For 15 crystals of space group P3m1 I calculated the bulk modulus and elastic constant C33 with PET-OMat-S+D3(BJ), using UPET 0.3.1. The results are in the table below. Whether these crystals can all be made is outside what the calculations show, and a few of them exist only on paper.

| crystal | bulk modulus (GPa) | C33 (GPa) |
|---|---|---|
| Cd3Te2Se | 42 | 68 |
| ZrHf2Se2S4 | 41 | 51 |
| Be2SbI | 30 | 34 |
| PtSn2SeS5 | 41 | 31 |
| Zn3HgSe4 | 57 | 110 |
| Mg3Te2Se | 40 | 65 |
| Hg3Te2Se | 41 | 67 |
| GaIn3S4 | 30 | 35 |
| Cd2HgSe3 | 49 | 76 |
| Zn3Cd3Te5S | 46 | 87 |
| Ga4TeSeS2 | 31 | 38 |
| Be2PI | 42 | 47 |
| Zn3Te2Se | 52 | 97 |
| Mg6Te2Se3S | 46 | 67 |
| HfPtS4 | 45 | 41 |

Of all entries, Zn3HgSe4 has the highest elastic constant C33, at 110 GPa, and PtSn2SeS5 has the lowest, at 31 GPa. Crystals with a higher elastic constant C33 mostly have a higher bulk modulus as well, though not in every case.

One exception is Hg3Te2Se: its elastic constant C33 is higher than that of HfPtS4 (67 GPa against 41 GPa), yet its bulk modulus is lower (41 GPa against 45 GPa). The 3 crystals that contain zinc have a mean elastic constant C33 of 98 GPa. The others average 52 GPa.